**Point defects in crystals that contain aluminium, maximum shift of a host atom, defect formation energy and outward shift of the neighbours from calculation**

The table lists the maximum shift of a host atom, defect formation energy and outward shift of the neighbours of 9 point defects in crystals that contain aluminium, calculated with SevenNet-l3i5 in SevenNet.

<table>
<tr><th>crystal</th><th>crystal structure</th><th>defect</th><th>max. shift of a host atom (Å)</th><th>defect formation energy (eV)</th><th>mean outward shift of neighbours (Å)</th></tr>
<tr><td>AlGa5Se6</td><td>–</td><td>Ga vacancy (site 3 of 3), sheet, cell of 35 atoms</td><td>2.3</td><td>1.956</td><td>-0.685</td></tr>
<tr><td>Al2Ga3In2As7</td><td>Cm</td><td>As vacancy (next to 3 Al and 1 In), cell of 27 atoms</td><td>1.3</td><td>2.951</td><td>-0.365</td></tr>
<tr><td>Zn3AlInO6</td><td>R3m</td><td>O vacancy (site 6 of 6), cell of 32 atoms</td><td>0.3</td><td>4.301</td><td>-0.174</td></tr>
<tr><td>Al5GaSb6</td><td>Pm</td><td>Al vacancy (site 4 of 5), cell of 23 atoms</td><td>0.3</td><td>1.239</td><td>-0.236</td></tr>
<tr><td>AlW2N</td><td>P6_3/mmc</td><td>W-on-Al antisite, cell of 32 atoms</td><td>0.2</td><td>1.424</td><td>-0.001</td></tr>
<tr><td>YSc6AlN8</td><td>C2/m</td><td>N vacancy (next to 1 Al, 4 Sc and 1 Y), cell of 31 atoms</td><td>0.2</td><td>3.277</td><td>0.138</td></tr>
<tr><td>ScAl2Ga3N6</td><td>P3m1</td><td>Sc-on-Al antisite (site 2 of 2), cell of 36 atoms</td><td>0.2</td><td>-0.513</td><td>0.159</td></tr>
<tr><td>LaAlO3</td><td>R-3c</td><td>O vacancy, cell of 39 atoms</td><td>0.1</td><td>7.295</td><td>-0.119</td></tr>
<tr><td>Al4Cu</td><td>I4/mmm</td><td>Al-on-Cu antisite, cell of 25 atoms</td><td>0.1</td><td>0.388</td><td>0.042</td></tr>
</table>

The outward shift of the neighbours ranges from -0.685 Å for the Ga vacancy in AlGa5Se6 to 0.159 Å for the Sc-on-Al antisite in ScAl2Ga3N6. In most cases the outward shift of the neighbours is smaller where the maximum shift of a host atom is larger. The N vacancy in YSc6AlN8 deviates from this trend: its maximum shift of a host atom (0.2 Å) exceeds that of the O vacancy in LaAlO3 (0.1 Å), yet its outward shift of the neighbours (0.138 Å) is larger than that of the O vacancy in LaAlO3 (-0.119 Å). Mean outward shift of the neighbours: 0.099 Å for the 3 crystals that contain nitrogen, -0.256 Å for the rest. The defects considered carry no charge, and the elemental phases serve as the source and sink of exchanged atoms.